### Fermi velocities of crystals of space group R-3m

Here we compare Fermi velocities for 9 crystals of space group R-3m. The values come from calculations with r2SCAN, run in VASP. Structure relaxation was done separately, with PBEsol. The calculations do not give the mean atomic mass. It follows directly from the formula.

| crystal | mean atomic mass (u) | mean Fermi velocity (×10⁵ m/s) |
|---|---|---|
| PdPt | 150.75 | 3.65 |
| NbMo3 | 95.19 | 7.91 |
| GaHgTe2 | 131.38 | 11.64 |
| Hf2HC | 92.50 | 4.47 |
| CuPt | 129.31 | 8.22 |
| TaW | 182.39 | 5.32 |
| Gd2TeSe | 130.27 | 3.97 |
| VPbN2 | 71.54 | 5.01 |
| CrMoN2 | 43.99 | 4.80 |

At the top of the range is GaHgTe2, with the highest Fermi velocity: 11.64 ×10⁵ m/s. At the bottom is PdPt, with 3.65 ×10⁵ m/s. Knowing the Fermi velocity of a crystal here does not help predict its mean atomic mass.